Work function, density of states near the Fermi level, surface energy and mean nearest-neighbour distance of films with (001) faces

Here I have collected work function, density of states near the Fermi level, surface energy and mean nearest-neighbour distance for 8 films with (001) faces. All values were calculated with PBEsol, using the unnamed plane-wave code.

```
crystal       crystal structure    film  work function (eV)  DOS within 0.2 eV of the Fermi level (states/eV per atom)  surface energy (J/m²)  mean nearest-neighbour distance (Å)
Ag(001)                     fcc  12.2 Å               4.353                                                       0.28                   1.10                                 2.85
Cu2AgSn(001)               Cmcm   8.8 Å               4.576                                                       0.30                   0.94                                 2.68
LuS(001)              rock salt  13.3 Å               2.529                                                       0.38                   0.66                                 2.60
Al4Ni3(001)                C2/m  13.6 Å               4.461                                                       0.51                   1.63                                 2.38
MnReGe2(001)               P2_1   9.6 Å               4.662                                                       0.65                   2.25                                 2.39
Co3Se4(001)                C2/m   5.3 Å               4.970                                                       0.86                   0.96                                 2.18
V4Pd5(001)               I4/mmm   5.5 Å               4.593                                                       1.26                   2.22                                 2.54
Hf2Cu(001)               I4/mmm   5.5 Å               3.904                                                       2.27                   2.67                                 2.71
```

The highest surface energy in the table belongs to Hf2Cu(001) (2.67 J/m²), the lowest to LuS(001) (0.66 J/m²). On the whole, the density of states near the Fermi level rises with the surface energy: where the surface energy is higher, the density of states near the Fermi level is mostly higher too. For Ag(001) and LuS(001) the order is different: Ag(001) has the higher surface energy (1.10 J/m² versus 0.66 J/m²), while its density of states near the Fermi level (0.28 states/eV per atom) is lower than that of LuS(001) (0.38 states/eV per atom).